**Calculated densities of states near the Fermi level for crystals that contain palladium**

This table reports calculated densities of states near the Fermi level for 13 crystals that contain palladium. The calculations used LDA in FLEUR. Geometries were taken from a prior relaxation with PBEsol. The mean atomic mass requires no calculation, since it is fixed by the chemical formula.

| crystal | DOS within 0.2 eV of the Fermi level (states/eV per atom) | mean atomic mass (u) |
|---|---|---|
| PdPt2IrSi4 (Pm) | 0.24 | 100 |
| BePd2 (I4/mmm) | 0.33 | 74 |
| Fe3Ni2Pd (C2/m) | 0.97 | 65 |
| BaMnPd2 (P4/mmm) | 0.52 | 101 |
| Mn2Ni4AuPd (Pmmm) | 1.00 | 81 |
| Y2ZnPdSn4 (P4/mmm) | 0.43 | 103 |
| Pd3Ir3Si2Ge (P-6) | 0.66 | 114 |
| InPd (CsCl type) | 0.36 | 111 |
| Li2PdSb (F-43m) | 0.31 | 61 |
| FePd3 (Pmmm) | 0.86 | 94 |
| PdPtSi2 (P2_1/m) | 0.24 | 89 |
| Fe4Co3Pd (Im-3m) | 1.18 | 63 |
| FePdB2 (Imma) | 0.57 | 46 |

For the 4 crystals that contain iron, the density of states near the Fermi level averages 0.90 states/eV per atom. The other crystals average 0.45 states/eV per atom. Within the present data, the mean atomic mass gives no clear indication of the density of states near the Fermi level.